Calculated values of density of states near the Fermi level and lattice parameter a: crystals of space group P-3m1 that contain nitrogen

For each of the 7 crystals of space group P-3m1 that contain nitrogen below, the density of states near the Fermi level and lattice parameter a were calculated with SCAN, using VASP 6.6.1.

| crystal | DOS within 0.2 eV of the Fermi level (states/eV per atom) | a (Å) |
|---|---|---|
| VWN2 | 0.485 | 2.7890 |
| NbMoN2 | 0.392 | 2.8833 |
| Ti2MoN3 | 0.497 | 2.9741 |
| HfTi2N3 | 0.346 | 3.0703 |
| ZrTi2N3 | 0.358 | 3.0779 |
| Hf3CN2 | 0.245 | 3.2128 |
| Zr3CN2 | 0.286 | 3.2750 |

There is a broad tendency for the lattice parameter a to fall as the density of states near the Fermi level rises, with some exceptions. Ti2MoN3 does not follow this pattern: its density of states near the Fermi level is higher than that of VWN2 (0.497 states/eV per atom against 0.485 states/eV per atom), yet its lattice parameter a is larger (2.9741 Å against 2.7890 Å). Ti2MoN3 has the highest density of states near the Fermi level in the table, at 0.497 states/eV per atom, while Hf3CN2 has the lowest, at 0.245 states/eV per atom.